## Crystals that contain gold and their calculated density of states near the Fermi level, elastic constant C12 and elastic constant C11

The table below gives the density of states near the Fermi level, elastic constant C12 and elastic constant C11 of 9 crystals that contain gold. I calculated all values with LDA in SIESTA.

```
crystal	structure	DOS within 0.2 eV of the Fermi level (states/eV per atom)	C12 (GPa)	C11 (GPa)
GaAu3	Cu3Au type	0.355	157.6	174.8
LiAu	CsCl type	0.244	75.3	85.5
In2Au	antifluorite	0.335	73.7	112.7
AuSn	NiAs type	0.311	95.5	120.5
AlAu	R-3m	0.337	109.3	130.3
ZnAu3	Cu3Au type	0.300	170.7	193.7
AuSb2	fluorite	0.323	82.8	109.0
Al2AuPd	Heusler	0.202	153.9	189.5
Ga2Au	antifluorite	0.301	89.4	109.8
```

The density of states near the Fermi level ranges from 0.202 states/eV per atom for Al2AuPd to 0.355 states/eV per atom for GaAu3. The density of states near the Fermi level does not follow the elastic constant C12 in any evident way here.